## Table: mean nearest-neighbour distance, density and band gap for crystals that contain oxygen

In this table you will find 11 crystals that contain oxygen. I computed their mean nearest-neighbour distance, density and band gap with PBEsol, running VASP 6.6.1. The mean atomic mass in the table is not a result of the calculations. It follows directly from the formula. With PBEsol, calculated band gaps tend to come out smaller than measured ones.

| crystal | structure | mean nearest-neighbour distance (Å) | mean atomic mass (u) | density (g/cm³) | band gap (eV) |
|---|---|---|---|---|---|
| Cs6CuAgO2 | P-6m2 | 3.02 | 100.09 | 4.382 | 1.5 |
| RbTaO3 | C2/m | 2.09 | 62.88 | 6.311 | 3.5 |
| LuNbO4 | C2/m | 1.96 | 55.31 | 6.257 | 3.3 |
| La2Zr2O7 | Fd-3m | 2.16 | 52.02 | 6.139 | 3.9 |
| WTeO6 | P4cc | 1.87 | 50.93 | 6.407 | 0.3 |
| TiTaO4 | I-4m2 | 1.99 | 48.80 | 6.631 | 0.0 |
| Sr2MgWO6 | Fm-3m | 2.11 | 47.94 | 6.456 | 2.8 |
| BaSrVGaO6 | F-43m | 2.07 | 44.16 | 6.210 | 1.5 |
| KLiI2O8 | R-3m | 1.90 | 35.65 | 3.705 | 2.0 |
| ZrTi3O8 | P2 | 1.89 | 30.23 | 4.696 | 2.8 |
| Li4H8BrCl3O4 | Pm | 1.43 | 14.30 | 2.138 | 5.1 |

On the whole, crystals with a larger mean nearest-neighbour distance also have a higher mean atomic mass, though the rule is not strict. Compare Sr2MgWO6 and LuNbO4. The mean nearest-neighbour distance is 2.11 Å for Sr2MgWO6 and 1.96 Å for LuNbO4, the mean atomic mass 47.94 u and 55.31 u. Here the crystal with the larger mean nearest-neighbour distance has the lower mean atomic mass, contrary to the trend. At one end of the range in mean nearest-neighbour distance stands Cs6CuAgO2 with 3.02 Å, at the other Li4H8BrCl3O4 with 1.43 Å.